### Summary: volume per atom, lattice parameter b, lattice parameter c and maximum zone-centre phonon frequency without LO shift of crystals of space group Ibam

For 8 crystals of space group Ibam I computed the volume per atom, lattice parameter b, lattice parameter c and maximum zone-centre phonon frequency without LO shift with PBE in the unnamed plane-wave code. The table gives the results.

\begin{tabular}{lrrrr}
\hline
crystal & volume per atom (Å³) & b (Å) & c (Å) & max. phonon at Γ, no LO shift (cm⁻¹) \\
\hline
Lu2Ru3Si5 & 16.034 & 12.13 & 5.54 & 459.42 \\
Lu2Fe3Si5 & 14.367 & 11.69 & 5.32 & 439.18 \\
K2TiAs2 & 32.136 & 13.49 & 6.55 & 359.74 \\
NaAlHg2As2 & 25.592 & 11.51 & 7.07 & 319.03 \\
K2NaAlAs2 & 27.952 & 15.11 & 6.52 & 314.47 \\
K2GeAs2 & 31.926 & 13.51 & 6.67 & 256.39 \\
K2NaGaAs2 & 28.343 & 15.04 & 6.65 & 214.49 \\
K2PbAs2 & 36.813 & 13.54 & 7.27 & 182.74 \\
\hline
\end{tabular}

The volume per atom ranges from 14.367 Å³ for Lu2Fe3Si5 to 36.813 Å³ for K2PbAs2. As a tendency, the crystals whose volume per atom is larger have a lower maximum zone-centre phonon frequency without LO shift. One exception is K2TiAs2: its volume per atom is larger than that of K2NaAlAs2 (32.136 Å³ against 27.952 Å³), yet its maximum zone-centre phonon frequency without LO shift is higher (359.74 cm⁻¹ against 314.47 cm⁻¹). The mean volume per atom is 31.434 Å³ for the 5 crystals that contain potassium and 18.664 Å³ for the remaining ones.